Table of crystals of space group P3 with their density, volume per atom and lattice parameter c

The table lists the density, volume per atom and lattice parameter c of 8 crystals of space group P3, calculated with rigid-ion Morse in LAMMPS. The formula alone fixes the mean atomic mass, so this column does not depend on the calculations.

| crystal | density (g/cm³) | mean atomic mass (u) | volume per atom (Å³) | c (Å) |
|---|---|---|---|---|
| Si2GeSnO8 | 2.71 | 31 | 19.14 | 9.3135 |
| Si3SnO8 | 2.48 | 28 | 18.49 | 9.0891 |
| Ti2GeSnO8 | 2.45 | 35 | 23.42 | 9.6674 |
| Zr2SiGeO8 | 2.24 | 34 | 25.39 | 9.8078 |
| Si3GeO8 | 2.24 | 24 | 17.61 | 8.7323 |
| ZrTiSi2O8 | 2.24 | 27 | 20.00 | 9.6565 |
| ZrSi3O8 | 2.22 | 25 | 18.91 | 9.2681 |
| TiSi3O8 | 2.01 | 22 | 17.92 | 8.8424 |

Of all entries, Zr2SiGeO8 has the largest lattice parameter c, at 9.8078 Å, and Si3GeO8 the smallest lattice parameter c, at 8.7323 Å. If we rank the crystals by lattice parameter c, we get the same ranking as by volume per atom, without exception. Crystals that contain zirconium, 3 in this table, reach a mean lattice parameter c of 9.5775 Å, while the others average 9.1289 Å.